## Results for films that contain oxygen: minimum direct gap and ionisation energy

Values of minimum direct gap and ionisation energy for 6 films that contain oxygen are given below. They were calculated with VASP at the PBE+D3(BJ) level. Before these calculations, all structures had been relaxed with r2SCAN.

```json
[
  {"crystal": "NaHO(010)", "crystal structure": "P2_1/m", "film": "10.1 Å", "minimum direct gap (eV)": 2.765, "ionisation energy (eV)": 4.17},
  {"crystal": "KSrCO3F(11-20)", "crystal structure": "P-6m2", "film": "13.1 Å", "minimum direct gap (eV)": 3.622, "ionisation energy (eV)": 5.42},
  {"crystal": "Zn2SiO4(010)", "crystal structure": "Pbam", "film": "14.0 Å", "minimum direct gap (eV)": 2.045, "ionisation energy (eV)": 5.54},
  {"crystal": "SrBiIO2(100)", "crystal structure": "Cmcm", "film": "11.7 Å", "minimum direct gap (eV)": 1.651, "ionisation energy (eV)": 5.98},
  {"crystal": "In2O3(0001)", "crystal structure": "R-3c", "film": "7.3 Å", "minimum direct gap (eV)": 1.587, "ionisation energy (eV)": 6.43},
  {"crystal": "Li2SiO3(110)", "crystal structure": "Cmc2_1", "film": "4.6 Å", "minimum direct gap (eV)": 4.206, "ionisation energy (eV)": 6.45}
]
```

No clear link between the minimum direct gap and the ionisation energy is seen here. Li2SiO3(110) and NaHO(010) mark the two ends of the ionisation energy range. The value is 6.45 eV for Li2SiO3(110) and 4.17 eV for NaHO(010).